Here I collect 8 crystals that contain indium together with their elastic constant C11 and estimated Vickers hardness. All values come from my own r2SCAN+D3(BJ)-ATM calculations in the unnamed plane-wave code.

```
crystal,C11 (GPa),estimated Vickers hardness (GPa)
InP (zinc blende),100.0,5.20
In4SbN3 (P-43m),126.0,4.28
InAs (zinc blende),84.8,4.38
In2SbP (P-4m2),99.3,4.06
In4SbP3 (P-43m),89.1,4.57
InSb (zinc blende),65.8,3.44
In4SbAs3 (P-43m),77.6,3.90
Al2InSbP2 (P3m1),127.0,5.65
```

Where the estimated Vickers hardness is higher, the elastic constant C11 is mostly higher as well. Not every pair fits. For InAs and In2SbP the estimated Vickers hardness is 4.38 GPa and 4.06 GPa, the elastic constant C11 84.8 GPa and 99.3 GPa, so InAs has the lower elastic constant C11 in spite of its higher estimated Vickers hardness.